# Calculated Debye temperature and density: crystals of space group P2_1/c

The Debye temperature and density in the following table are calculated values. They were obtained with PBEsol in the unnamed plane-wave code for 14 crystals of space group P2_1/c.

```
crystal    elastic Debye temperature (K)  density (g/cm³)
MgSc2GeO6                            683              4.7
RuOsP4                               598              8.0
ZrO2                                 577              5.9
CaMgO4                               544              3.2
SrMgO4                               501              4.1
BeCuN                                481              4.8
Al4RuOs                              459              8.0
BeInN                                416              5.8
BaCaO4                               381              4.5
NiPtAs4                              379              9.2
ZrS2                                 365              4.3
PdIrGe2                              323             11.8
HgP4                                 243              5.2
RbCOF3                               181              3.0
```

The highest density in the table belongs to PdIrGe2 and the lowest density to RbCOF3. In this table, the density and the Debye temperature show no clear relation. If you split the table into the 6 crystals that contain oxygen and the rest, the mean density is 4.2 g/cm³ for the first group and 7.1 g/cm³ for the second.